The following table gives calculated values for the effective electron mass and minimum direct gap of 9 crystals of four elements. All values come from PBE+D3 calculations performed in CP2K 2026.2.

```
crystal     structure  electron mass (mₑ)  minimum direct gap (eV)
LiAs2HO6          R32                0.16                      0.4
AlGa2InS6          R3                0.10                      1.0
AlGaIn2S6          R3                0.10                      1.0
SiGeAs2Cl2         C2                0.64                      1.2
Al2GaAs2P       I-4m2                0.13                      1.3
CaSn2PbO6       I-42m                0.38                      1.6
SrBiSbO6         P312                0.41                      1.6
MgCdAs2O7          C2                0.34                      2.2
SrCaI2F2         R-3m                0.79                      4.0
```

A larger effective electron mass is usually accompanied by a larger minimum direct gap in this table. An exception is SiGeAs2Cl2 compared with MgCdAs2O7. Its effective electron mass is larger: 0.64 mₑ versus 0.34 mₑ. Its minimum direct gap is smaller: 1.2 eV versus 2.2 eV.

Not every crystal considered here is necessarily one that can be made, because calculations of this kind do not show this, and some exist only on paper.